## Table of calculated distance to the site's neighbours, density of states near the Fermi level, substitution energy and change in volume per atom: zirconium-doped crystals

The values in this table come from r2SCAN calculations in VASP and cover the distance to the site's neighbours, density of states near the Fermi level, substitution energy and change in volume per atom of 7 zirconium-doped crystals.

| crystal | crystal structure | defect | mean distance to neighbours (Å) | DOS within 0.4 eV of the Fermi level (states/eV per atom) | substitution energy (eV) | change in volume (%) |
|---|---|---|---|---|---|---|
| TiPd2 | I4/mmm | Zr-doped, cell of 27 atoms | 2.93 | 0.6 | -0.3 | 1.45 |
| Ti7Nb3Si6 | P-62m | Zr-doped, cell of 32 atoms | 3.06 | 0.7 | -0.2 | 1.03 |
| Y5Ir3 | P4/ncc | Zr-doped, cell of 32 atoms | 3.08 | 0.7 | -0.1 | -0.75 |
| W7Mo | C2/m | Zr-doped, cell of 24 atoms | 2.80 | 0.4 | 0.0 | 1.08 |
| Hf3TiN4 | Pmmm | Zr-doped, cell of 32 atoms | 2.27 | 0.3 | 0.1 | 0.37 |
| HfWCN | P3m1 | Zr-doped, cell of 36 atoms | 2.34 | 0.4 | 0.1 | 0.23 |
| YCuAsP | P4/nmm | Zr-doped, cell of 32 atoms | 2.97 | 0.2 | 0.7 | -1.40 |

Where the substitution energy is higher, the density of states near the Fermi level is mostly lower. Zr-doped Y5Ir3 departs from this tendency: its substitution energy is higher than that of Zr-doped TiPd2 (-0.1 eV against -0.3 eV), yet its density of states near the Fermi level is higher (0.7 states/eV per atom against 0.6 states/eV per atom).

The 3 crystals that contain titanium have a mean substitution energy of -0.1 eV, the others a mean of 0.2 eV. Zr-doped TiPd2 marks the lower end of the substitution energy values with -0.3 eV, and Zr-doped YCuAsP the upper end with 0.7 eV.